## Table of minimum optical phonon frequency and elastic constant C12 for crystals that contain silicon

For 15 crystals that contain silicon, the minimum optical phonon frequency and elastic constant C12 were calculated with LDA in VASP 6.6.1 and are given in the table.

```
crystal                min. optical phonon at Γ (cm⁻¹)  C12 (GPa)
Ti3NiSi8 (Pm-3m)                                -71.78      102.0
SiPbS4 (P-4m2)                                   26.07        8.0
Si2Pb3C (I-4m2)                                  34.46       40.6
Sc3AlSi (Pm-3m)                                  56.41        8.2
SiGe (P3m1)                                      57.17       50.0
Si2Ge3Sn (I-4m2)                                 58.11       25.2
Hf2SiSnO8 (I-4m2)                                58.50      128.2
Si2Ge3C (I-4m2)                                  87.40       47.0
LuTaSi2O8 (I-4m2)                               115.30       72.5
SnSiO4 (I4_1md)                                 147.70       20.5
HfSiC2 (P3m1)                                   162.30      106.8
SnSiO4 (I-4m2)                                  168.64      126.4
MoSiGe (I4mm)                                   203.54      127.9
NiRuSi (half-Heusler)                           227.99      218.7
WSi2 (I4/mmm)                                   265.52      134.7
```

NiRuSi has the highest elastic constant C12 of the table, 218.7 GPa, and SiPbS4 the lowest, 8.0 GPa. The minimum optical phonon frequency mostly increases along with the elastic constant C12.

Ti3NiSi8 does not follow this tendency. Compared with SnSiO4 (I4_1md), it has the higher elastic constant C12 (102.0 GPa against 20.5 GPa), but the lower minimum optical phonon frequency (-71.78 cm⁻¹ against 147.70 cm⁻¹). Hf2SiSnO8 and HfSiC2 also run counter to the tendency, since for Hf2SiSnO8 a higher elastic constant C12 (128.2 GPa vs. 106.8 GPa for HfSiC2) is accompanied by a lower minimum optical phonon frequency (58.50 cm⁻¹ vs. 162.30 cm⁻¹ for HfSiC2). For Hf2SiSnO8 and MoSiGe, the elastic constant C12 is almost the same (128.2 GPa, 127.9 GPa), whereas the minimum optical phonon frequency is clearly different (58.50 cm⁻¹, 203.54 cm⁻¹).

In the phonon table, imaginary frequencies are given with a negative sign. Their presence means that this form of the structure is not stable.